This table covers 17 crystals that contain arsenic. The columns give mean nearest-neighbour distance and density, calculated with PET-MAD-S 1.6 in UPET. No calculation is needed for the mean atomic mass. The formula gives it.

| crystal | mean nearest-neighbour distance (Å) | density (g/cm³) | mean atomic mass (u) |
|---|---|---|---|
| B6As (R-3m) | 1.783 | 3.6 | 20.0 |
| Al5Ga2AsN8 (P-42m) | 1.915 | 4.3 | 28.8 |
| Ca12AsP3N4 (Pm) | 2.508 | 2.8 | 35.2 |
| AlAsPN (Pmm2) | 2.087 | 4.0 | 36.7 |
| Al6SbAs2P3 (Pm) | 2.414 | 3.2 | 43.9 |
| Al12SbAs9P2 (Pm) | 2.438 | 3.6 | 49.2 |
| GeAs2S4 (Pnma) | 2.319 | 3.5 | 50.1 |
| Al3GaAs3P (Cm) | 2.417 | 3.8 | 50.8 |
| Al5GaSb2As4 (Pmm2) | 2.495 | 4.2 | 62.3 |
| Ga4SbAsP2 (Cm) | 2.409 | 4.9 | 67.2 |
| ZrNi4As2 (P4_2/mnm) | 2.400 | 8.6 | 68.0 |
| Cu3AsSe4 (Amm2) | 2.386 | 5.6 | 72.7 |
| AlIn2As2P (Pm) | 2.503 | 4.7 | 72.9 |
| AlIn4As3P2 (C2) | 2.497 | 4.9 | 77.3 |
| AlIn2SbAs2 (P3m1) | 2.582 | 5.1 | 88.0 |
| LuCuHgAs2 (P3m1) | 2.608 | 8.9 | 117.8 |
| SrAuAs (P6_3/mmc) | 2.845 | 8.0 | 119.8 |

The mean nearest-neighbour distance is largest for SrAuAs (2.845 Å) and smallest for B6As (1.783 Å). A higher mean atomic mass mostly goes with a larger mean nearest-neighbour distance. Compare Cu3AsSe4 and Ca12AsP3N4. For Cu3AsSe4, the mean atomic mass is 72.7 u, for Ca12AsP3N4 it is 35.2 u. So the mean atomic mass of Cu3AsSe4 is higher. But the mean nearest-neighbour distance of Cu3AsSe4, 2.386 Å, is smaller than that of Ca12AsP3N4, 2.508 Å. The calculations say nothing about whether each crystal can be made. Some of them exist only on paper.